Computed band gaps of selected crystals that contain tellurium

The following entries cover 8 crystals that contain tellurium. Their band gaps are calculated values, obtained with rSCAN in GPAW 26.7.0. The geometries were taken from an earlier relaxation with PBE. The mean atomic mass is not a calculated result but follows directly from the formula.

```
crystal           band gap (eV)  mean atomic mass (u)
Ag3TeS3Cl (R3m)            1.42                 72.86
MgTe2 (Pa-3)               1.32                 93.17
AlAgTeSe (Cc)              1.48                 85.36
TaNbTe8 (P422)             0.00                129.47
Cu2AgTeS3Cl (Cm)           1.00                 61.77
ScCuTe2 (R-3m)             0.16                 90.93
ZnCd2Te3 (P3m1)            1.06                112.17
MgCdTe2 (P3m1)             1.70                 97.98
```

The band gap ranges from 0.00 eV for TaNbTe8 to 1.70 eV for MgCdTe2. The band gap and the mean atomic mass show no clear relation in this table.